Calculations with PBEsol, carried out in VASP 6.6.1, gave the substitution energy, distance to the site's neighbours and density of states near the Fermi level of 14 oxygen-doped crystals shown in the table.

<table>
<tr><th>crystal</th><th>crystal structure</th><th>defect</th><th>substitution energy (eV)</th><th>mean distance to neighbours (Å)</th><th>DOS within 0.4 eV of the Fermi level (states/eV per atom)</th></tr>
<tr><td>ScAl2GaAs4</td><td>I4/mmm</td><td>O-doped, cell of 32 atoms</td><td>-3.261</td><td>2.416</td><td>0.317</td></tr>
<tr><td>Ta3Nb3B4C2</td><td>P-3m1</td><td>O-doped, cell of 36 atoms</td><td>-2.878</td><td>2.372</td><td>0.278</td></tr>
<tr><td>Zr6CN5</td><td>P2/m</td><td>O-doped, cell of 24 atoms</td><td>-1.571</td><td>2.339</td><td>0.306</td></tr>
<tr><td>Zr2NbN3</td><td>P-3m1</td><td>O-doped, cell of 24 atoms</td><td>-1.354</td><td>2.328</td><td>0.365</td></tr>
<tr><td>Hf4CrN5</td><td>I4/m</td><td>O-doped, cell of 30 atoms</td><td>-1.458</td><td>2.318</td><td>0.393</td></tr>
<tr><td>Zr3TaAl2C2</td><td>P3m1</td><td>O-doped, cell of 32 atoms</td><td>-3.922</td><td>2.269</td><td>0.364</td></tr>
<tr><td>ScN</td><td>rock salt</td><td>O-doped, cell of 32 atoms</td><td>-3.186</td><td>2.268</td><td>0.070</td></tr>
<tr><td>TaN</td><td>NiAs type</td><td>O-doped, −1.5% biaxial strain in the (0001) plane, cell of 36 atoms</td><td>-1.068</td><td>2.244</td><td>0.247</td></tr>
<tr><td>TaNbN2</td><td>Pmm2</td><td>O-doped, cell of 24 atoms</td><td>-0.542</td><td>2.243</td><td>0.105</td></tr>
<tr><td>TiC</td><td>rock salt</td><td>O-doped, cell of 32 atoms</td><td>-4.449</td><td>2.180</td><td>0.193</td></tr>
<tr><td>HfN</td><td>zinc blende</td><td>O-doped, cell of 32 atoms</td><td>-1.309</td><td>2.137</td><td>0.341</td></tr>
<tr><td>Hf2SiC</td><td>Imm2</td><td>O-doped, cell of 32 atoms</td><td>-3.318</td><td>2.131</td><td>0.604</td></tr>
<tr><td>HfTi3N2</td><td>Amm2</td><td>O-doped, cell of 24 atoms</td><td>-1.383</td><td>2.103</td><td>0.498</td></tr>
<tr><td>SrN2</td><td>I4/mmm</td><td>O-doped, cell of 24 atoms</td><td>-1.415</td><td>1.429</td><td>0.510</td></tr>
</table>

Among these crystals, the substitution energy reached its maximum of -0.542 eV for O-doped TaNbN2 and its minimum of -4.449 eV for O-doped TiC. A comparison of the distance to the site's neighbours with the substitution energy revealed no systematic connection for these crystals. Defect energies were calculated for neutral defects, with atoms exchanged with the pure elements.